Surface energy, electron affinity and mean nearest-neighbour distance of films with (11-20) faces

Calculations with LDA in SIESTA 5.4.2 give the surface energy, electron affinity and mean nearest-neighbour distance of the 9 films with (11-20) faces shown in the table.

| crystal | crystal structure | film | surface energy (J/m²) | electron affinity (eV) | mean nearest-neighbour distance (Å) |
|---|---|---|---|---|---|
| ZnSiSb2(11-20) | P3m1 | 8.6 Å | 0.545 | 4.54 | 2.56 |
| MgSnCS(11-20) | R3m | 3.8 Å | 0.671 | 4.50 | 2.14 |
| GeTe(11-20) | R3m | 4.2 Å | 0.371 | 4.19 | 2.77 |
| MgPbTeSe(11-20) | R3m | 8.5 Å | 0.541 | 3.65 | 2.71 |
| MgCdTe2(11-20) | P3m1 | 9.1 Å | 0.373 | 3.65 | 2.75 |
| ScInN2(11-20) | P3m1 | 3.5 Å | 1.625 | 2.93 | 2.01 |
| NaBiF4(11-20) | R-3m | 4.0 Å | 0.495 | 2.65 | 2.21 |
| NaTlF2(11-20) | R-3m | 7.0 Å | 0.484 | 2.22 | 2.27 |
| Ba2PCl(11-20) | R-3m | 11.4 Å | 0.791 | 1.89 | 3.06 |

The surface energy and the electron affinity show no clear relation in this table. Of the crystals in the table, 3 contain magnesium. Their mean electron affinity is 3.93 eV, against 3.07 eV for the others. Reading down the electron affinity column, the largest value is that of ZnSiSb2(11-20), 4.54 eV, and the smallest value is that of Ba2PCl(11-20), 1.89 eV.